## Crystals that contain aluminium: elastic constant C13, volume per atom and elastic constant C11

MACE-MPA-0+D3(BJ) calculations in MACE give the elastic constant C13, volume per atom and elastic constant C11 of the 15 crystals that contain aluminium listed here. The formula alone fixes the mean atomic mass, so it is not a result of the calculations.

| crystal | structure | C13 (GPa) | volume per atom (Å³) | C11 (GPa) | mean atomic mass (u) |
|---|---|---|---|---|---|
| Al6In2Te2Se3S3 | P3m1 | 11.8 | 26.425 | 68 | 61.24 |
| Al2GaInSb4 | P-42m | 44.9 | 30.212 | 73 | 90.69 |
| AlGaIn2Se6 | P-6m2 | 40.2 | 24.361 | 89 | 80.02 |
| Al2SbAs | R3m | 45.6 | 25.492 | 113 | 62.66 |
| Al5Sb2As3 | R3m | 48.4 | 24.871 | 118 | 60.32 |
| AlGaPN | P3m1 | 57.7 | 15.299 | 141 | 35.42 |
| Al4As2PN | I-4 | 93.4 | 18.188 | 145 | 37.84 |
| AlO | I4/mmm | 53.6 | 12.345 | 166 | 21.49 |
| Al6GaP7 | R3m | 57.6 | 20.156 | 169 | 32.03 |
| Y2ScAlO6 | P-6m2 | 123.0 | 12.737 | 223 | 34.57 |
| AlGaCu2O4 | R-3m | 94.9 | 10.589 | 248 | 35.97 |
| Al3GaIn2N6 | P31m | 90.8 | 12.216 | 297 | 38.70 |
| AlInO3 | R-3c | 89.6 | 10.038 | 304 | 37.96 |
| Al4GaInN6 | P3m1 | 86.5 | 11.387 | 310 | 31.38 |
| ScAlInN3 | P3m1 | 115.4 | 10.726 | 400 | 38.13 |

The elastic constant C11 is highest for ScAlInN3 and lowest for Al6In2Te2Se3S3, at 400 GPa and 68 GPa. As a rule, where the elastic constant C11 is higher, the volume per atom is smaller. Against this tendency, Al6GaP7 has a higher elastic constant C11 than AlGaPN (169 GPa against 141 GPa) and yet a larger volume per atom (20.156 Å³ against 15.299 Å³).